Crystals of three elements: density, elastic constant C11, mean nearest-neighbour distance and maximum zone-centre phonon frequency without LO shift

This table gives 21 crystals of three elements and their density, elastic constant C11, mean nearest-neighbour distance and maximum zone-centre phonon frequency without LO shift. All values come from PET-OMat-S calculations run in UPET 0.3.1.

```
crystal       structure  density (g/cm³)  C11 (GPa)  mean nearest-neighbour distance (Å)  max. phonon at Γ, no LO shift (cm⁻¹)
YAl3O6               R3             4.46      356.2                                1.920                                 719.8
TaW2N3           I4/mmm            14.98      583.1                                2.135                                 640.6
AgPt3B           P6/mmm            15.68      266.0                                2.278                                 611.9
Ti3CdN            Pm-3m             6.10      245.9                                2.267                                 600.3
Mn3Au3O8            R32             7.86       93.9                                2.010                                 570.9
Al4PN3            P-43m             2.92      225.4                                2.005                                 560.7
Fe2Ni3O5           R-3m             6.18      258.1                                2.137                                 536.8
Al3Ni2Ru         P4/mmm             6.58      241.9                                2.527                                 369.3
Al3SbAs2          I-4m2             3.80      112.6                                2.533                                 359.9
MgCr4Ga          P4/nmm             6.17      189.8                                2.487                                 320.8
Fe4CoNi3           P4mm             8.45      308.0                                2.471                                 302.1
AlCuIr     half-Heusler            10.21      161.4                                2.463                                 270.3
Ga3In4As7           R3m             5.21       92.3                                2.566                                 245.3
CoCu2Ag            P3m1             9.22      207.9                                2.564                                 243.6
In2Co2Au           P3m1            10.43      145.0                                2.586                                 234.2
CdCo2Ge         Heusler             9.25      166.8                                2.604                                 215.9
CrAuSe2           P-3m1             8.43      100.5                                2.666                                 187.3
HgCdSe2            P3m1             6.43       63.2                                2.698                                 168.6
ZnNi2Pb         Heusler            10.90      125.6                                2.682                                 163.3
BaZn2Ga2         P4/nmm             5.92       78.8                                2.833                                 161.2
LuIn2Pt          P4/mmm            11.69      118.5                                3.029                                 155.1
```

Most crystals with a higher maximum zone-centre phonon frequency without LO shift also show a higher elastic constant C11. Mn3Au3O8 and CoCu2Ag are an exception. Mn3Au3O8 has the higher maximum zone-centre phonon frequency without LO shift (570.9 cm⁻¹ against 243.6 cm⁻¹). Yet its elastic constant C11 is lower, at 93.9 GPa against 207.9 GPa. TaW2N3 has the highest elastic constant C11 in the table (583.1 GPa). The lowest belongs to HgCdSe2 (63.2 GPa). The table holds 3 crystals that contain nitrogen. The mean elastic constant C11 is 351.5 GPa for these and 171.5 GPa for the rest.